## Outward shift of the neighbours and maximum shift of a host atom in nitrogen vacancies

The table below lists 15 nitrogen vacancies. For each crystal it gives the outward shift of the neighbours and maximum shift of a host atom. All values were calculated with SevenNet-0 in SevenNet 0.13.0.

```
crystal,crystal structure,defect,mean outward shift of neighbours (Å),max. shift of a host atom (Å)
YN,zinc blende,"N vacancy, cell of 31 atoms",0.174,0.2
Si5GeN8,Pm,"N vacancy (site 7 of 8), cell of 41 atoms",-0.104,0.1
WMoN2,Pmc2_1,"N vacancy (next to 4 Mo and 2 W), cell of 31 atoms",0.018,0.1
Ti4CN3,R-3m,"N vacancy (site 1 of 2), cell of 31 atoms",0.061,0.1
In2PN,P3m1,"N vacancy, cell of 35 atoms",-0.071,0.7
Hf5CN4,R-3m,"N vacancy (site 1 of 2), cell of 29 atoms",0.023,0.1
Al3In2N5,R-3m,"N vacancy (site 1 of 3), cell of 39 atoms",0.028,0.2
Ta2NbN3,P-6m2,"N vacancy (next to 3 Nb and 3 Ta), cell of 23 atoms",0.009,0.0
TaN,WC type,"N vacancy, −2.4% biaxial strain in the (0001) plane, cell of 35 atoms",0.012,0.0
AlGaB2N4,Amm2,"N vacancy (next to 2 Al and 2 B), cell of 31 atoms",0.125,0.4
Ge3N4,P31c,"N vacancy (site 3 of 4), cell of 27 atoms",-0.155,0.2
ScInN2,R-3m,"N vacancy (next to 6 Sc), cell of 31 atoms",0.061,0.1
Si3N4,P31c,"N vacancy (site 1 of 4), cell of 27 atoms",-0.113,0.1
Hf3TiC3N,R3m,"N vacancy, cell of 31 atoms",0.047,0.1
AlGa2N3,I-4m2,"N vacancy (next to 2 Al and 2 Ga), cell of 29 atoms",-0.063,0.2
```

Next, compare the maximum shift of a host atom with the outward shift of the neighbours. In this table, the two show no clear relation. Let us start with the outward shift of the neighbours. The N vacancy in YN has the largest outward shift of the neighbours in the table, at 0.174 Å. The N vacancy in Ge3N4 has the smallest, at −0.155 Å.